We calculated the minimum direct gaps of 13 crystals of two elements with PBEsol, using Quantum ESPRESSO. The table collects the results. The geometries come from an earlier relaxation with PBE, not from the method used for the values. The column with the mean atomic mass needs no calculation. The formula fixes it.

| crystal | structure | mean atomic mass (u) | minimum direct gap (eV) |
|---|---|---|---|
| K3P | P6_3/mmc | 37.07 | 0.3 |
| FeAs2 | Pnnm | 68.56 | 0.4 |
| Si2Ge | I-4m2 | 42.93 | 0.5 |
| SiGe | C2/m | 50.36 | 0.6 |
| ZnO | rock salt | 40.69 | 1.9 |
| LaI3 | P6_3/m | 129.90 | 2.2 |
| CsH | CsCl type | 66.96 | 2.6 |
| GeO2 | Pnma | 34.88 | 2.8 |
| Ta2O5 | Pbam | 63.13 | 2.9 |
| ZrO2 | P4_2/mnm | 41.07 | 3.5 |
| BiF3 | Pnma | 66.49 | 4.5 |
| Al2O3 | R-3 | 20.39 | 5.6 |
| SrF2 | fluorite | 41.87 | 6.7 |

No clear link between the mean atomic mass and the minimum direct gap shows up in these rows. The minimum direct gap ranges from 0.3 eV for K3P up to 6.7 eV for SrF2.